## Minimum direct gap and effective electron mass of crystals of three elements

Below are calculated minimum direct gap and effective electron mass for 12 crystals of three elements. Method: AM05, program: SIESTA 5.4.2.

| crystal | structure | minimum direct gap (eV) | electron mass (mₑ) |
|---|---|---|---|
| CaSiO3 | cubic perovskite | 4.64 | 0.4 |
| ZrHfO4 | P-4m2 | 4.25 | 0.8 |
| LuGaO3 | R3c | 3.38 | 0.4 |
| La5ScO9 | P3m1 | 3.31 | 1.8 |
| Si3SnO8 | P3m1 | 2.90 | 1.0 |
| CuScO2 | P6_3/mmc | 2.45 | 1.0 |
| PbSb2O6 | P-31m | 2.24 | 0.4 |
| SnSiO4 | Pnc2 | 2.13 | 0.3 |
| Ba3Sn2O7 | I4/mmm | 1.83 | 0.3 |
| YGaN2 | P-4m2 | 1.77 | 0.2 |
| Zn5Hg3S8 | P3m1 | 0.68 | 0.1 |
| Pb5Te4S | I4/mmm | 0.45 | 0.2 |

Of all the crystals here, Pb5Te4S has the smallest minimum direct gap, 0.45 eV, and CaSiO3 the largest, 4.64 eV. Crystals with a larger minimum direct gap mostly have a larger effective electron mass as well, though not in every case.

Compare CaSiO3 and Si3SnO8: CaSiO3 has a minimum direct gap of 4.64 eV and Si3SnO8 one of 2.90 eV, so CaSiO3 has the larger minimum direct gap. Its effective electron mass is smaller, though: 0.4 mₑ for CaSiO3, 1.0 mₑ for Si3SnO8. A further exception: LuGaO3 has a larger minimum direct gap than CuScO2 (3.38 eV and 2.45 eV), and still its effective electron mass of 0.4 mₑ is smaller than the 1.0 mₑ of CuScO2. Mean minimum direct gap: 3.01 eV for the 9 crystals that contain oxygen, 0.97 eV for all others.